Table contents: elastic constant C11, mean nearest-neighbour distance and maximum zone-centre phonon frequency without LO shift of 9 crystals of space group R-3m that contain tin, from SevenNet-0 calculations performed with SevenNet.

```json
[
  {"crystal": "Ba4TlCdSn2", "C11 (GPa)": 30.25, "mean nearest-neighbour distance (Å)": 3.6941, "max. phonon at Γ, no LO shift (cm⁻¹)": 59.5},
  {"crystal": "Ba4ZnCdSn2", "C11 (GPa)": 32.13, "mean nearest-neighbour distance (Å)": 3.6145, "max. phonon at Γ, no LO shift (cm⁻¹)": 62.0},
  {"crystal": "Ba4MgCdSn2", "C11 (GPa)": 32.71, "mean nearest-neighbour distance (Å)": 3.6510, "max. phonon at Γ, no LO shift (cm⁻¹)": 105.8},
  {"crystal": "CaLi4CdSn2", "C11 (GPa)": 49.45, "mean nearest-neighbour distance (Å)": 2.8394, "max. phonon at Γ, no LO shift (cm⁻¹)": 313.3},
  {"crystal": "Ca2Hg3Sn", "C11 (GPa)": 62.72, "mean nearest-neighbour distance (Å)": 3.1837, "max. phonon at Γ, no LO shift (cm⁻¹)": 105.8},
  {"crystal": "SnPb4Se3S2", "C11 (GPa)": 72.06, "mean nearest-neighbour distance (Å)": 3.0292, "max. phonon at Γ, no LO shift (cm⁻¹)": 196.6},
  {"crystal": "Na2Sn2O3", "C11 (GPa)": 74.25, "mean nearest-neighbour distance (Å)": 2.2807, "max. phonon at Γ, no LO shift (cm⁻¹)": 653.4},
  {"crystal": "CdSnF4", "C11 (GPa)": 99.59, "mean nearest-neighbour distance (Å)": 2.4057, "max. phonon at Γ, no LO shift (cm⁻¹)": 291.2},
  {"crystal": "Pd3GeSn2", "C11 (GPa)": 116.39, "mean nearest-neighbour distance (Å)": 2.6672, "max. phonon at Γ, no LO shift (cm⁻¹)": 211.7}
]
```

The elastic constant C11 ranges from 30.25 GPa for Ba4TlCdSn2 to 116.39 GPa for Pd3GeSn2. In most cases the elastic constant C11 is lower where the mean nearest-neighbour distance is larger. For Pd3GeSn2 and Na2Sn2O3 the trend does not hold: Pd3GeSn2 has the larger mean nearest-neighbour distance (2.6672 Å, 2.2807 Å for Na2Sn2O3), and its elastic constant C11 of 116.39 GPa is higher than the 74.25 GPa of Na2Sn2O3.